### Computed values for crystals with the zinc-blende structure: band gaps

I calculated the band gaps of 11 crystals with the zinc-blende structure with WC, using FLEUR MaX-R8.1, and put the results in the table below. I took the crystal structures from an earlier relaxation with r2SCAN and did not relax them again. The average atomic mass is fixed by the formula, so it doesn't depend on the calculations. With WC, calculated band gaps usually come out below the measured values.

```
crystal  mean atomic mass (u)  band gap (eV)
TaGe                    126.8          0.000
HgS                     116.3          0.000
GeSn                     95.7          0.000
InGe                     93.7          0.000
SnC                      65.4          0.691
SiGe                     50.4          0.469
ZnS                      48.7          1.994
GeC                      42.3          1.541
ZnO                      40.7          0.594
SiC                      20.0          1.280
BeO                      12.5          6.736
```

I see a tendency for a higher mean atomic mass to come with a smaller band gap, with a few entries that don't follow it. One case that doesn't fit is ZnS compared with ZnO. The mean atomic mass of ZnS is 48.7 u and that of ZnO is 40.7 u, but the band gap of ZnS (1.994 eV) is larger than the 0.594 eV of ZnO. In the series SiC 1.280 eV, GeC 1.541 eV, SnC 0.691 eV, where only one element changes down a group, the band gap goes up at some steps and down at others.